### Calculated work function and density of states near the Fermi level for films that contain zirconium

Listed are 15 films that contain zirconium with their work function and density of states near the Fermi level, as calculated with AM05 in SIESTA. Before the calculations, each structure was relaxed with PBEsol.

```
crystal	crystal structure	film	work function (eV)	DOS within 0.2 eV of the Fermi level (states/eV per atom)
ZrNbN2(11-20)	P-6m2	7.6 Å	3.229	0.640
Zr3Ta5Nb2N5(100)	–	8 Å, Nb at the surface	3.729	0.789
Zr3Hf2Ta5N5(100)	–	8 Å, Hf at the surface	3.470	0.802
ZrCuSi2(100)	P4/nmm	5.5 Å	3.999	0.557
Zr4SN4O(001)	–	8 Å, S at the surface	4.499	0.088
ZrN(110)	rock salt	9.7 Å	2.097	0.307
Zr2NbC2N(10-10)	P-3m1	8.4 Å	3.267	0.418
Zr3Ta5Al2N5(100)	–	8 Å, Al at the surface	3.956	0.483
ZrWC2(11-20)	P-6m2	9.1 Å	2.910	0.590
Zr2VCN2(010)	Imm2	6.7 Å	2.767	0.336
Zr4SeN4O(001)	–	8 Å, Se at the surface	4.430	0.099
Zr2Si(101)	I4/mcm	6.2 Å	2.810	1.020
Zr2AlN(10-10)	P6_3/mmc	11.2 Å	3.193	0.661
ZrTaN(100)	–	8 Å, Zr at the surface	3.313	0.811
Zr2AsN(110)	–	8 Å, As at the surface	3.347	0.462
```

The work function ranges from 2.097 eV for ZrN(110) to 4.499 eV for Zr4SN4O(001). The density of states near the Fermi level varies without clear regard to the work function.